We calculated the surface energy and mean nearest-neighbour distance of 9 films with (0001) faces with AM05 in SIESTA. The table reports the results.

| crystal | crystal structure | film | surface energy (J/m²) | mean nearest-neighbour distance (Å) |
|---|---|---|---|---|
| NaBi3(0001) | P6_3/mmc | 5.6 Å | 0.33 | 3.36 |
| La(0001) | P6_3/mmc | 9.1 Å | 0.89 | 3.59 |
| Mg2PtSn(0001) | P6_3/mmc | 12.6 Å | 1.09 | 2.72 |
| Ti2O3(0001) | R-3c | 4.7 Å | 1.26 | 1.87 |
| Al3Ni2(0001) | R-3m | 9.9 Å | 1.32 | 2.49 |
| In2O3(0001) | P3_121 | 9.8 Å | 1.38 | 2.12 |
| GeO2(0001) | P3_221 | 5.7 Å | 1.60 | 1.72 |
| Zr3Al(0001) | P6_3/mmc | 7.5 Å | 1.98 | 2.97 |
| SiO2(0001) | P3_121 | 10.9 Å | 2.43 | 1.61 |

The surface energy mostly falls as the mean nearest-neighbour distance rises. Compare Zr3Al(0001) with Ti2O3(0001). The mean nearest-neighbour distance is 2.97 Å for Zr3Al(0001) and 1.87 Å for Ti2O3(0001). The surface energy, however, is 1.98 J/m² for Zr3Al(0001) and 1.26 J/m² for Ti2O3(0001), so it is higher for Zr3Al(0001). At 2.43 J/m², the surface energy of SiO2(0001) is the highest in the table. At the other end stands NaBi3(0001), with 0.33 J/m². A mean surface energy of 1.67 J/m² holds for the 4 crystals that contain oxygen. The rest have a mean of 1.12 J/m².